Calculated values of the volume per atom and density follow for 12 crystals of space group R3m that contain nitrogen. The method is r2SCAN, and the program is VASP.

```json
[
  {"crystal": "Ti4TaC2N3", "volume per atom (Å³)": 10.03, "density (g/cm³)": 7.3},
  {"crystal": "NaAsBrN", "volume per atom (Å³)": 17.21, "density (g/cm³)": 4.6},
  {"crystal": "NaAsNCl", "volume per atom (Å³)": 15.97, "density (g/cm³)": 3.8},
  {"crystal": "Sc2GaIn2N5", "volume per atom (Å³)": 11.55, "density (g/cm³)": 6.6},
  {"crystal": "InB4N5", "volume per atom (Å³)": 7.64, "density (g/cm³)": 5.0},
  {"crystal": "GaB4N5", "volume per atom (Å³)": 6.92, "density (g/cm³)": 4.4},
  {"crystal": "AlB4N5", "volume per atom (Å³)": 6.77, "density (g/cm³)": 3.4},
  {"crystal": "ZrHf2N2", "volume per atom (Å³)": 14.02, "density (g/cm³)": 11.3},
  {"crystal": "AlInSbN", "volume per atom (Å³)": 21.65, "density (g/cm³)": 5.3},
  {"crystal": "HfTiCN", "volume per atom (Å³)": 10.96, "density (g/cm³)": 9.6},
  {"crystal": "Al4In3As6N", "volume per atom (Å³)": 23.32, "density (g/cm³)": 4.7},
  {"crystal": "TiNbCN", "volume per atom (Å³)": 10.45, "density (g/cm³)": 6.6}
]
```

The volume per atom ranges from 6.77 Å³ for AlB4N5 to 23.32 Å³ for Al4In3As6N. In this table, the volume per atom and the density show no clear relation. To obtain the density in g/cm³, divide the mean atomic mass in u by the volume per atom in Å³ and multiply by 1.6605. Along AlB4N5 6.77 Å³, GaB4N5 6.92 Å³, InB4N5 7.64 Å³, the volume per atom grows at each step as one element is replaced by the next in its group. For the 3 crystals that contain boron, the volume per atom averages 7.11 Å³, compared with 15.02 Å³ for all others.